# Maximum zone-centre phonon frequency without LO shift, minimum optical phonon frequency and formation energy of crystals that contain antimony

Below are 8 crystals that contain antimony with their maximum zone-centre phonon frequency without LO shift, minimum optical phonon frequency and formation energy. The values come from calculations with PBE, run in VASP 6.6.1.

| crystal | max. phonon at Γ, no LO shift (cm⁻¹) | min. optical phonon at Γ (cm⁻¹) | formation energy (eV/atom) |
|---|---|---|---|
| HgSiSbN (P3m1) | 817.5 | 37.5 | 0.374 |
| AlSbPN (R3m) | 582.4 | 113.4 | -0.023 |
| AlGa3InSb5 (R3m) | 306.3 | 29.5 | -0.137 |
| Ag3Bi2SbS6 (P-3m1) | 239.9 | -75.1 | -0.199 |
| KNa2SbI6 (P4/m) | 234.9 | -68.2 | -0.904 |
| Ga3InSb2As2 (Cmm2) | 217.7 | 50.4 | -0.193 |
| CuAuSb2 (P-3m1) | 182.8 | 63.3 | -0.027 |
| NaLaSbI (P4/mmm) | 116.2 | 25.4 | -1.177 |

The formation energy and the minimum optical phonon frequency tend to rise together. A higher formation energy mostly goes with a higher minimum optical phonon frequency. The tendency does not hold for HgSiSbN and CuAuSb2. The formation energy of HgSiSbN is higher (0.374 eV/atom, against -0.027 eV/atom for CuAuSb2). Its minimum optical phonon frequency is lower (37.5 cm⁻¹, against 63.3 cm⁻¹). The minimum optical phonon frequency is highest for AlSbPN (113.4 cm⁻¹) and lowest for Ag3Bi2SbS6 (-75.1 cm⁻¹).

The table lists imaginary phonon frequencies as negative numbers. So a negative value shows that the structure is not stable in this form.